Crystals that contain nitrogen: mean nearest-neighbour distance and shear modulus

We start from a table of 18 crystals that contain nitrogen. For each one it gives the mean nearest-neighbour distance and shear modulus, as calculated with PET-OMat-S in UPET 0.3.1. Whether all of these crystals can be made is not something such calculations reveal. Some have only been studied on paper.

<table>
<tr><th>crystal</th><th>structure</th><th>mean nearest-neighbour distance (Å)</th><th>shear modulus (GPa)</th></tr>
<tr><td>Sc2HfN3</td><td>P-3m1</td><td>2.24</td><td>161.8</td></tr>
<tr><td>Hf5C2N3</td><td>I4/mmm</td><td>2.25</td><td>160.1</td></tr>
<tr><td>Ge3N4</td><td>Fd-3m</td><td>1.94</td><td>159.2</td></tr>
<tr><td>Hf5NbCN5</td><td>P3m1</td><td>2.26</td><td>145.0</td></tr>
<tr><td>RuAsN</td><td>Pmn2_1</td><td>1.98</td><td>135.1</td></tr>
<tr><td>Hf4CN2</td><td>Cccm</td><td>2.24</td><td>129.4</td></tr>
<tr><td>Sc2AlInN4</td><td>Fmmm</td><td>2.19</td><td>121.8</td></tr>
<tr><td>Nb4CrCN4</td><td>R3m</td><td>2.17</td><td>118.5</td></tr>
<tr><td>HfNb2CN2</td><td>Immm</td><td>2.21</td><td>116.3</td></tr>
<tr><td>GaInN2</td><td>P4/mmm</td><td>2.26</td><td>106.6</td></tr>
<tr><td>Cr2W2P3N</td><td>P3m1</td><td>2.31</td><td>105.9</td></tr>
<tr><td>Sc3GaN4</td><td>R-3m</td><td>2.22</td><td>99.8</td></tr>
<tr><td>NbRuN2</td><td>P2/m</td><td>2.12</td><td>90.5</td></tr>
<tr><td>HfTaNbN3</td><td>P3m1</td><td>2.21</td><td>83.4</td></tr>
<tr><td>ScAl2GaN4</td><td>P-42m</td><td>1.95</td><td>78.6</td></tr>
<tr><td>Mn9Cu3C2N</td><td>P-3m1</td><td>2.08</td><td>38.8</td></tr>
<tr><td>Al3Ga2As2N3</td><td>Cm</td><td>2.13</td><td>31.0</td></tr>
<tr><td>Mn2In2N3Cl3</td><td>P-6m2</td><td>2.22</td><td>12.6</td></tr>
</table>

Looking down the mean nearest-neighbour distance column, the largest value belongs to Cr2W2P3N (2.31 Å) and the smallest to Ge3N4 (1.94 Å). Knowing the shear modulus of a crystal here tells us little about its mean nearest-neighbour distance.